Ionisation energy, band gap and electron affinity of sheets that contain sulfur

For 8 sheets that contain sulfur, we calculated the ionisation energy, band gap and electron affinity with PBEsol, using VASP, and collect the results here. Before these calculations, the crystal structures were relaxed with PBE.

| crystal | ionisation energy (eV) | band gap (eV) | electron affinity (eV) |
|---|---|---|---|
| SiS2 | 6.6 | 3.377 | 3.23 |
| SiSeS | 6.2 | 2.919 | 3.30 |
| GeS | 5.0 | 1.574 | 3.43 |
| WMoSe2S2 | 5.5 | 1.485 | 4.03 |
| Ga3Se2S | 6.0 | 1.914 | 4.04 |
| Ga6Te2SeS3 | 5.7 | 1.624 | 4.09 |
| Ga6Te2Se3S | 5.7 | 1.550 | 4.11 |
| Hf3TeSe2S3 | 5.4 | 0.497 | 4.94 |

Broadly, a larger band gap goes with a higher ionisation energy in this set. Despite a band gap of 1.574 eV, larger than the 1.485 eV of WMoSe2S2, GeS has an ionisation energy of 5.0 eV, which is lower than the 5.5 eV of WMoSe2S2.